## Calculated values: minimum direct gap and effective electron mass of crystals that contain sulfur

For 13 crystals that contain sulfur, the minimum direct gap and effective electron mass given below were calculated with LDA using VASP. Unlike the other columns, the mean atomic mass derives from the formula rather than from the calculations.

| crystal | structure | mean atomic mass (u) | minimum direct gap (eV) | electron mass (mₑ) |
|---|---|---|---|---|
| Zn3TeSeS | Imm2 | 72 | 1.066 | 0.107 |
| Ga4TeSe2S | R3m | 75 | 0.559 | 0.114 |
| Ga4TeSe2S | P3m1 | 75 | 0.529 | 0.114 |
| Zn5Te4S | R3m | 87 | 0.455 | 0.116 |
| GaInSeS | P-6m2 | 74 | 0.621 | 0.118 |
| CdZnS2 | P3m1 | 60 | 1.218 | 0.138 |
| Zn3BeCd4S8 | Pm | 57 | 1.505 | 0.169 |
| ZrSnPb2S2O4 | I4/m | 75 | 0.995 | 0.189 |
| Mg2ZnSeS2 | Cm | 43 | 2.380 | 0.201 |
| SiSeS | P3m1 | 46 | 1.362 | 0.308 |
| BeS | zinc blende | 21 | 5.535 | 0.356 |
| NaTlS2 | R-3m | 73 | 0.849 | 0.361 |
| MgGeS3 | R-3 | 39 | 0.970 | 0.454 |

Where the mean atomic mass is higher, the minimum direct gap is usually smaller. CdZnS2 has a higher mean atomic mass than MgGeS3 (60 u against 39 u), yet its minimum direct gap is larger, at 1.218 eV against 0.970 eV. Likewise, ZrSnPb2S2O4 and GaInSeS do not follow the pattern. With 75 u, ZrSnPb2S2O4 has the higher mean atomic mass of the two, compared with 74 u for GaInSeS, yet the minimum direct gap of ZrSnPb2S2O4 (0.995 eV) is larger than that of GaInSeS (0.621 eV). Among the crystals listed, BeS has the largest minimum direct gap, at 5.535 eV, and Zn5Te4S the smallest minimum direct gap, at 0.455 eV.